The outward shift of the neighbours and defect formation energy of point defects in crystals that contain boron

This table gathers outward shift of the neighbours and defect formation energy for 12 point defects in crystals that contain boron. All of them came from PET-MAD-S 1.6 calculations run in UPET.

```json
[
  {"crystal": "NbWB4", "crystal structure": "P-6m2", "defect": "B vacancy (site 5 of 6), cell of 47 atoms", "mean outward shift of neighbours (Å)": -0.088, "defect formation energy (eV)": 0.0},
  {"crystal": "LaB6", "crystal structure": "Pm-3m", "defect": "La vacancy, cell of 27 atoms", "mean outward shift of neighbours (Å)": -0.011, "defect formation energy (eV)": 4.5},
  {"crystal": "ScTaB4", "crystal structure": "Pmmm", "defect": "Ta vacancy, cell of 23 atoms", "mean outward shift of neighbours (Å)": -0.003, "defect formation energy (eV)": 3.4},
  {"crystal": "B12BiSb2As3P6", "crystal structure": "Pm", "defect": "B vacancy (site 7 of 9), cell of 23 atoms", "mean outward shift of neighbours (Å)": 0.003, "defect formation energy (eV)": 1.0},
  {"crystal": "Mo3B2", "crystal structure": "P4/mbm", "defect": "B vacancy, cell of 29 atoms", "mean outward shift of neighbours (Å)": 0.015, "defect formation energy (eV)": 1.5},
  {"crystal": "ZrNb3B8", "crystal structure": "P6/mmm", "defect": "B vacancy (site 1 of 2), cell of 23 atoms", "mean outward shift of neighbours (Å)": 0.064, "defect formation energy (eV)": 1.2},
  {"crystal": "LaB4C2", "crystal structure": "Amm2", "defect": "B vacancy (8-fold site), cell of 27 atoms", "mean outward shift of neighbours (Å)": 0.068, "defect formation energy (eV)": 1.0},
  {"crystal": "LaB2C2", "crystal structure": "P4/mbm", "defect": "B-on-C antisite, cell of 30 atoms", "mean outward shift of neighbours (Å)": 0.077, "defect formation energy (eV)": 0.5},
  {"crystal": "Hf4BN3", "crystal structure": "Pm-3m", "defect": "Hf vacancy (next to 6 N), cell of 31 atoms", "mean outward shift of neighbours (Å)": 0.116, "defect formation energy (eV)": 2.6},
  {"crystal": "LiGeB4", "crystal structure": "Pmmm", "defect": "B vacancy (site 2 of 2), cell of 23 atoms", "mean outward shift of neighbours (Å)": 0.191, "defect formation energy (eV)": 1.5},
  {"crystal": "InBSbN", "crystal structure": "R3m", "defect": "Sb-on-In antisite, cell of 28 atoms", "mean outward shift of neighbours (Å)": 0.202, "defect formation energy (eV)": 2.2},
  {"crystal": "BAsC2", "crystal structure": "Pmm2", "defect": "B vacancy, +1% biaxial strain in the (100) plane, cell of 31 atoms", "mean outward shift of neighbours (Å)": 0.245, "defect formation energy (eV)": 0.4}
]
```

The largest outward shift of the neighbours belonged to the B vacancy in BAsC2 (0.245 Å), the smallest to the B vacancy in NbWB4 (-0.088 Å). There was no obvious pattern connecting the defect formation energy to the outward shift of the neighbours in this set. The defect energies were for neutral defects, with atoms taken from or given to the pure elements.